# Calculated lattice parameter a and formation energy of crystals of space group Im-3

For 17 crystals of space group Im-3, the lattice parameter a and formation energy given below were obtained from PBE calculations carried out in VASP 6.6.1. Unlike the other columns, the mean atomic mass is determined by the formula alone and was not calculated.

| crystal | a (Å) | formation energy (eV/atom) | mean atomic mass (u) |
|---|---|---|---|
| Al12Mo | 7.58 | −0.12 | 32 |
| NbAl12 | 7.66 | −0.08 | 32 |
| CoP3 | 7.72 | −0.53 | 38 |
| LaCo4P12 | 7.82 | −0.59 | 44 |
| LaRu4P12 | 8.11 | −0.71 | 54 |
| CoAs3 | 8.27 | −0.30 | 71 |
| YMn4As12 | 8.47 | −0.28 | 71 |
| CoSb3 | 9.11 | −0.18 | 106 |
| SmCo4Sb12 | 9.21 | −0.23 | 109 |
| HoCo4Sn12 | 9.22 | −0.07 | 107 |
| NiSb3 | 9.25 | −0.14 | 106 |
| DyMn4Sb12 | 9.32 | −0.09 | 108 |
| EuOs4Sb12 | 9.43 | −0.15 | 140 |
| BaIn12Ni4 | 9.68 | −0.08 | 103 |
| Dy12Mn6Al | 9.68 | 0.06 | 121 |
| LiHo12Mn6 | 9.70 | 0.12 | 122 |
| La12Co6Pb | 10.20 | −0.19 | 117 |

The largest lattice parameter a in the table belongs to La12Co6Pb (10.20 Å), the smallest lattice parameter a to Al12Mo (7.58 Å). Lattice parameter a and mean atomic mass are positively correlated in this set: crystals whose lattice parameter a is larger mostly have a higher mean atomic mass. One exception concerns BaIn12Ni4 and SmCo4Sb12. The lattice parameter a is larger for BaIn12Ni4 (9.68 Å) than for SmCo4Sb12 (9.21 Å), whereas the mean atomic mass is lower for BaIn12Ni4 (103 u) than for SmCo4Sb12 (109 u). Down the group, the lattice parameter a rises at each step: CoP3 7.72 Å, CoAs3 8.27 Å, CoSb3 9.11 Å.